### Listing of elastic constant C12, elastic constant C11 and formation energy for crystals of space group P3m1

We calculate elastic constant C12, elastic constant C11 and formation energy for 11 crystals of space group P3m1 with PBE, using VASP, and list them below.

```
crystal	C12 (GPa)	C11 (GPa)	formation energy (eV/atom)
Si3Ge2Sn	35.9	123.8	0.102
In2CO	96.9	149.8	-0.083
Ga3InN4	97.8	269.5	-0.269
Ga3In3AsP5	37.7	115.2	-0.279
AlGa2As2P	39.2	132.6	-0.413
Cd4Te2SeS	32.7	59.9	-0.509
Zn2CdSe3	35.0	82.4	-0.657
Mg2HgTe2S	28.7	60.6	-0.740
MgCoO2	107.9	186.0	-1.648
Ba2SrTi3O9	67.6	236.1	-3.113
La2LuYO6	135.2	205.5	-3.461
```

Sorting by elastic constant C11 roughly sorts by elastic constant C12 too: the higher the elastic constant C11, the higher the elastic constant C12, on the whole. Compare Ga3InN4 with La2LuYO6: the elastic constant C11 of Ga3InN4 is higher at 269.5 GPa (against 205.5 GPa), but its elastic constant C12 of 97.8 GPa is lower than the 135.2 GPa of La2LuYO6.

A further exception involves Ba2SrTi3O9 and MgCoO2. Of the two, Ba2SrTi3O9 has the higher elastic constant C11 (236.1 GPa versus 186.0 GPa) and yet the lower elastic constant C12 (67.6 GPa versus 107.9 GPa). Crystals that contain oxygen (4 in the table) average 194.3 GPa in elastic constant C11, against 120.6 GPa for the others. Of all entries, Ga3InN4 has the highest elastic constant C11, 269.5 GPa, and Cd4Te2SeS the lowest, 59.9 GPa.